**Calculated volume per atom and minimum direct gap for crystals of four elements**

I used VASP 6.6.1 with PBEsol to calculate the volume per atom and minimum direct gap of the 18 crystals of four elements in this table.

| crystal | structure | volume per atom (Å³) | minimum direct gap (eV) |
|---|---|---|---|
| Ba3ZrHf2O9 | P4/mmm | 14.380 | 3.5 |
| Al4SbAs2P | P3m1 | 23.760 | 0.5 |
| MgZn2GeO4 | Pm | 12.652 | 2.1 |
| Y2Sc2InN5 | I4mm | 12.813 | 0.2 |
| LuHf2TaO8 | I-4 | 11.170 | 3.9 |
| YNbPb2O6 | Fm-3m | 14.431 | 2.2 |
| CsLuHf2O6 | Pmm2 | 14.731 | 4.2 |
| Y2TaNbO8 | Pnc2 | 12.644 | 3.1 |
| MgZn2BeS4 | R3m | 18.730 | 2.6 |
| CdGeH2O4 | Pm | 8.928 | 1.5 |
| TiBN2Cl | I-4m2 | 11.817 | 1.4 |
| CaZnAsF | P4/nmm | 16.980 | 1.1 |
| Zn3Cd3SeS5 | Cm | 22.479 | 1.2 |
| Ba2SrP2O8 | R-3m | 13.903 | 5.5 |
| Sr2ZrSnO6 | I4/m | 13.509 | 4.1 |
| Zn2CdHgTe4 | R3m | 31.121 | 0.2 |
| YScAlN3 | Imm2 | 11.445 | 1.0 |
| Mg4Te2SeS | Pm | 28.416 | 1.6 |

Similar volume per atom does not mean similar minimum direct gap here: Y2Sc2InN5 (12.813 Å³, 0.2 eV) and Y2TaNbO8 (12.644 Å³, 3.1 eV). I see no clear relation between volume per atom and minimum direct gap in this table. Averaged over the 9 crystals that contain oxygen, the minimum direct gap is 3.3 eV. For the rest it is 1.1 eV.